**Sheets that contain antimony compared by ionisation energy, electron affinity and minimum direct gap**

Here we compare ionisation energy, electron affinity and minimum direct gap for 10 sheets that contain antimony. The values come from calculations with optB88-vdW, run in CP2K.

| crystal | form | ionisation energy (eV) | electron affinity (eV) | minimum direct gap (eV) |
|---|---|---|---|---|
| Sb2Te3 | single layer | 4.372 | 3.65 | 0.86 |
| Bi5SbSe9 | single layer | 6.004 | 5.16 | 1.05 |
| Bi5SbTe9 | single layer | 5.524 | 4.63 | 1.17 |
| BiSb3Se6 | single layer | 5.935 | 5.25 | 1.04 |
| BiSb3S6 | single layer | 6.460 | 5.57 | 1.29 |
| BiSbBr6 | 3 layers | 7.143 | 4.73 | 2.41 |
| Sb2Se3 | parallel, Se over Sb | 5.549 | 5.14 | 0.49 |
| SbAsTe2Se | single layer | 5.157 | 4.43 | 0.93 |
| BiSb3Te6 | single layer | 5.314 | 4.52 | 1.02 |
| Sb2S3 | single layer | 6.372 | 5.56 | 1.15 |

Electron affinity spans from 3.65 eV for Sb2Te3 to 5.57 eV for BiSb3S6. So BiSb3S6 has the largest electron affinity and Sb2Te3 the smallest electron affinity. Electron affinity and ionisation energy tend to move together. Where the electron affinity is larger, the ionisation energy is mostly higher. Not every crystal fits. BiSb3Se6 has a larger electron affinity than BiSbBr6 (5.25 eV against 4.73 eV), but a lower ionisation energy (5.935 eV against 7.143 eV).